## Table of density and elastic constant C33 for crystals of space group P3m1 that contain carbon

The table below lists the density and elastic constant C33 of 13 crystals of space group P3m1 that contain carbon. All values were calculated with MACE-MPA-0 in MACE.

| crystal | density (g/cm³) | C33 (GPa) |
|---|---|---|
| Nb2Si3C5 | 4.6 | 367 |
| Si20SnC3 | 2.7 | 155 |
| TaNbC | 11.4 | 458 |
| NbVC | 6.9 | 363 |
| HfW5CN5 | 15.7 | 779 |
| HfTaC | 13.7 | 312 |
| Nb2WCN2 | 10.6 | 657 |
| Ti2NbSiC4 | 4.3 | 213 |
| VWCN | 11.3 | 630 |
| HfSi3Ge2C2 | 5.9 | 231 |
| HfNbWC3 | 12.0 | 522 |
| ZrSi5SnC5 | 4.3 | 315 |
| Ta2Mo2CN3 | 11.7 | 658 |

Of all entries, HfW5CN5 shows the highest density, at 15.7 g/cm³, while Si20SnC3 shows the lowest density, at 2.7 g/cm³. In most cases, a higher density goes together with a higher elastic constant C33. The trend does not hold for HfTaC and Nb2WCN2. Although HfTaC has the higher density of the two (13.7 g/cm³ against 10.6 g/cm³), its elastic constant C33 is lower than that of Nb2WCN2 (312 GPa against 657 GPa). Averaged over the 5 crystals that contain silicon, the density is 4.4 g/cm³. For the others, the mean is 11.7 g/cm³.